**Table of maximum gap near the Fermi level, substitution energy, change in volume per atom and maximum atomic spin moment for magnesium-doped crystals**

Calculations with r2SCAN in the unnamed plane-wave code yield the maximum gap near the Fermi level, substitution energy, change in volume per atom and maximum atomic spin moment of the 6 magnesium-doped crystals in the table.

```
crystal   crystal structure                      defect  max. gap near the Fermi level (eV)  substitution energy (eV)  change in volume (%)  max. spin moment of an atom (μB)
MnNiF6                  R-3  Mg-doped, cell of 32 atoms                               1.412                       1.1                 0.989                              2.65
SiC                  P6_3mc  Mg-doped, cell of 48 atoms                               0.820                       4.2                 1.444                              0.36
LiCl              rock salt  Mg-doped, cell of 54 atoms                               5.600                       3.5                 2.584                              0.32
TiO2               I4_1/amd  Mg-doped, cell of 30 atoms                               2.419                       6.7                 0.949                              0.19
LaLuY2O6               P3m1  Mg-doped, cell of 40 atoms                               4.225                       5.2                -0.265                              0.18
InGaZnO4                R3m  Mg-doped, cell of 28 atoms                               2.201                       0.0                -1.734                              0.10
```

Crystals with a larger maximum atomic spin moment tend to have a larger change in volume per atom as well. The tendency does not hold for Mg-doped MnNiF6 and Mg-doped LiCl: the maximum atomic spin moment of Mg-doped MnNiF6 is larger (2.65 μB against 0.32 μB), but its change in volume per atom, 0.989 %, is smaller than that of Mg-doped LiCl, 2.584 %.

All defects are taken as neutral, with energies for atoms exchanged with the pure elements.